The 12 crystals that contain silver in the following table are characterised by their elastic constant C44, volume per atom and elastic constant C12, each value being the result of a calculation with PET-OMat-S in UPET 0.3.1.

```
crystal     structure  C44 (GPa)  volume per atom (Å³)  C12 (GPa)
GaAgTe2         P-4m2      22.29                 31.80      20.89
AgGaS2          P-4m2      30.10                 22.04      29.46
Sr2Zn5Ag5        P6mm      23.94                 20.83      36.87
YAl3Ag2        P6/mmm      44.96                 19.28      65.57
InAg6Sn         Fm-3m      24.51                 19.21      70.63
Al4Ni2AgIr     P4/mmm      85.96                 13.60      73.58
Hf2AgSb3        P-4m2      30.13                 22.99      79.70
CuAgIrRu         P4mm      85.95                 14.56      82.82
Al2NiCu4Ag        R3m      30.95                 12.97     100.07
TiAg2Au        P4/mmm      58.43                 17.69     114.30
AlCuAg2         I-4m2      42.90                 15.54     116.30
Ag5W3           Im-3m      98.39                 16.95     175.41
```

Of the crystals listed, GaAgTe2 has the largest volume per atom, 31.80 Å³, and Al2NiCu4Ag the smallest, at 12.97 Å³. Comparing the volume per atom with the elastic constant C44, one finds that a larger volume per atom goes with a lower elastic constant C44 in most of the table.

A departure from this tendency is seen for Ag5W3 and Al2NiCu4Ag. Of the two, Ag5W3 has the larger volume per atom, 16.95 Å³ compared with 12.97 Å³, whereas its elastic constant C44, 98.39 GPa, is higher than the 30.95 GPa of Al2NiCu4Ag. A mean volume per atom of 14.36 Å³ is found for the 3 crystals that contain copper, and of 20.49 Å³ for the rest.

Calculations of this kind do not show whether all of these crystals can actually be made, and some of them exist only on paper.